**Table of density, minimum direct gap and lattice parameter a for crystals of space group R3m that contain phosphorus**

Below are the density, minimum direct gap and lattice parameter a of 6 crystals of space group R3m that contain phosphorus. The calculations used PW91 as implemented in GPAW 26.7.0.

| crystal | density (g/cm³) | minimum direct gap (eV) | a (Å) |
|---|---|---|---|
| Al2AsP | 3.00 | 2.1 | 3.97 |
| GaAlP2 | 3.13 | 1.7 | 3.91 |
| AlBP2 | 2.55 | 1.4 | 3.54 |
| Ga2AsP | 4.52 | 0.6 | 3.99 |
| GaInP2 | 4.31 | 0.5 | 4.06 |
| AlGaSbP | 4.12 | 0.3 | 4.13 |

Of all entries, AlGaSbP has the largest lattice parameter a (4.13 Å) and AlBP2 the smallest lattice parameter a (3.54 Å). Crystals with a larger minimum direct gap mostly have a smaller lattice parameter a. Al2AsP and AlBP2 go against this tendency. Al2AsP has the larger minimum direct gap (2.1 eV against 1.4 eV), yet its lattice parameter a is larger: 3.97 Å against 3.54 Å.